# Calculated minimum direct gap and effective electron mass of crystals of four elements

Calculations with PW91, carried out in Quantum ESPRESSO, gave the minimum direct gap and effective electron mass of 9 crystals of four elements shown in the table. Prior to these calculations, the structures were relaxed with PBE.

| crystal | minimum direct gap (eV) | electron mass (mₑ) |
|---|---|---|
| PbBPF10 (P-62m) | 6.00 | 1.261 |
| Zr2HfTiO8 (Cm) | 3.02 | 1.038 |
| Cs2GaAgCl6 (P-3m1) | 2.35 | 0.757 |
| YSc2In3N6 (Cm) | 1.51 | 0.201 |
| NaBiTeSe (R3m) | 1.31 | 0.146 |
| Al2B3PN4 (Imm2) | 1.11 | 0.521 |
| Y3Sc2GaN6 (P3m1) | 1.04 | 0.290 |
| ScInCu2O4 (P-3m1) | 0.99 | 0.490 |
| Zn3GaInO6 (R3m) | 0.98 | 0.174 |

Of the crystals in the table, PbBPF10 had the largest effective electron mass (1.261 mₑ) and NaBiTeSe the smallest effective electron mass (0.146 mₑ). A tendency was seen for the minimum direct gap to be larger in crystals with a larger effective electron mass.

An exception was ScInCu2O4, whose effective electron mass of 0.490 mₑ exceeded the 0.146 mₑ of NaBiTeSe, while its minimum direct gap of 0.99 eV was smaller than the 1.31 eV of NaBiTeSe. A mean effective electron mass of 0.288 mₑ was found for the 3 crystals that contain indium, against 0.669 mₑ for the others.